This table collects the calculated mean nearest-neighbour distance and formation energy of 8 crystals that contain nitrogen. VASP serves for all calculations, which use r2SCAN.

| crystal | mean nearest-neighbour distance (Å) | formation energy (eV/atom) |
|---|---|---|
| GaN (NiAs type) | 2.13 | -0.067 |
| Al2B4P3N3 (C2) | 1.73 | -0.291 |
| AlGa3TlN5 (R3m) | 1.95 | -0.470 |
| InB4N5 (R3m) | 1.64 | -0.575 |
| Al3RhN (Pm-3m) | 2.12 | -0.587 |
| Li4NF (R-3m) | 1.99 | -1.300 |
| Al5Ga3N8 (Pm) | 1.90 | -1.307 |
| HfTi3NbN5 (Imm2) | 2.14 | -1.811 |

The formation energy ranges from -1.811 eV/atom for HfTi3NbN5 to -0.067 eV/atom for GaN. The formation energy and the mean nearest-neighbour distance show no clear relation in this table.